## Computed volume per atom and formation energy for a set of crystals that contain oxygen

For 18 crystals that contain oxygen, the volume per atom and formation energy were calculated with PBE+U, using VASP, and are listed below.

\begin{tabular}{lrrr}
\hline
crystal & structure & volume per atom (Å³) & formation energy (eV/atom) \\
\hline
Li3Cr2NiO6 & C2/m & 9.03 & -2.12 \\
FeNi2ReO6 & R3 & 10.58 & -1.55 \\
V8Co2O15F5 & Amm2 & 10.86 & -2.46 \\
Y2TiCoO6 & P2\_1/c & 11.59 & -3.33 \\
Fe2AgRh3O8 & R3m & 11.77 & -1.21 \\
V4MnO10 & C2/m & 12.17 & -2.31 \\
Mn7CuPt2O12 & C2 & 12.65 & -1.55 \\
CaScMnO4 & P2\_12\_12\_1 & 13.61 & -2.99 \\
CrTlAgO3 & Pnma & 14.26 & -1.29 \\
Sr2GdRuO6 & P2\_1/c & 14.28 & -2.84 \\
V3Pb2O9 & Cc & 14.44 & -2.20 \\
Ba4SrCr5O14 & P-3m1 & 14.57 & -2.64 \\
Sr2GdTaO6 & P2\_1/c & 14.71 & -3.56 \\
Na6Cr2O7 & Pc & 14.76 & -1.92 \\
Na4V2NiO6 & C2/m & 14.84 & -1.75 \\
NaCoAs3O9 & Cc & 15.16 & -1.67 \\
Co3PO4F3 & R3 & 15.27 & -2.08 \\
CsNiAsO4 & Pna2\_1 & 18.40 & -1.75 \\
\hline
\end{tabular}

CsNiAsO4 shows the largest volume per atom in the table, 18.40 Å³. The smallest volume per atom, 9.03 Å³, belongs to Li3Cr2NiO6. Ordering the crystals by formation energy gives no recognisable order in the volume per atom. Li3Cr2NiO6 and Co3PO4F3 have nearly the same formation energy (−2.12 eV/atom and −2.08 eV/atom) but clearly different volumes per atom (9.03 Å³ and 15.27 Å³).